Using GPAW 26.7.0 with PBEsol, we calculated the formation energy, band gap and lattice parameter b of 10 crystals of space group Fmm2 that contain sulfur. Here are the numbers. The mean atomic mass in the table comes straight from the formula, not from the calculations.

| crystal | formation energy (eV/atom) | mean atomic mass (u) | band gap (eV) | b (Å) |
|---|---|---|---|---|
| MgZn3Se2S2 | -0.8736 | 55.3 | 1.781 | 7.910 |
| VTl3Se2S2 | -0.5267 | 110.8 | 1.215 | 10.898 |
| Zn2Cd2SeS3 | -0.6874 | 66.3 | 1.155 | 7.975 |
| Zn2Cd2Se3S | -0.6303 | 78.1 | 0.841 | 8.163 |
| CdCu2SiSe2S2 | -0.4512 | 61.2 | 0.713 | 7.867 |
| Mg2Ge2SeC2S | 0.0155 | 41.1 | 0.408 | 7.362 |
| Cu2HgSnSe2S2 | -0.3024 | 83.6 | 0.000 | 8.038 |
| FeCu2SnS4 | -0.3666 | 53.7 | 0.000 | 7.628 |
| In4Te2SeS | -0.3138 | 103.2 | 0.000 | 11.380 |
| Cs4Sn3S3 | -0.6359 | 98.4 | 0.000 | 9.881 |

For the lattice parameter b, the range runs from 7.362 Å for Mg2Ge2SeC2S up to 11.380 Å for In4Te2SeS. The lattice parameter b and the mean atomic mass mostly move together here. A crystal with a larger lattice parameter b usually also has a higher mean atomic mass. For MgZn3Se2S2 against CdCu2SiSe2S2 it works the other way: the larger lattice parameter b belongs to MgZn3Se2S2 (7.910 Å against 7.867 Å), but the mean atomic mass of MgZn3Se2S2 is lower (55.3 u against 61.2 u). As usual with PBEsol, the calculated band gaps tend to fall below the measured values.